The formation energy, Poisson's ratio and effective electron mass of crystals of space group I-4

For 12 crystals of space group I-4, the formation energy, Poisson's ratio and effective electron mass were calculated with PBEsol, using the unnamed code. The results are collected in the table that follows.

```
crystal,formation energy (eV/atom),Poisson's ratio,electron mass (mₑ)
AlPO4,-2.69,0.10,0.563
Mg4ZrGeO8,-2.59,0.37,0.390
ZrHf5N8,-1.47,0.42,0.562
ScAl2InN4,-1.11,0.32,0.312
Mg2SiGeN4,-0.95,0.28,0.353
Na2GaInS4,-0.92,0.35,0.274
AlGaCdSe4,-0.68,0.27,0.153
BeCd4Se5,-0.60,0.34,0.090
ZnCuAgSiS4,-0.53,0.35,0.193
ZnCuAgGeS4,-0.43,0.34,0.089
GaAuSnS4,-0.38,0.31,0.144
Be2SiSnP4,-0.30,0.23,0.319
```

No consistent connection between Poisson's ratio and formation energy can be read from these values. A mean Poisson's ratio of 0.23 is found for the 3 entries that contain aluminium, compared with 0.33 for the rest.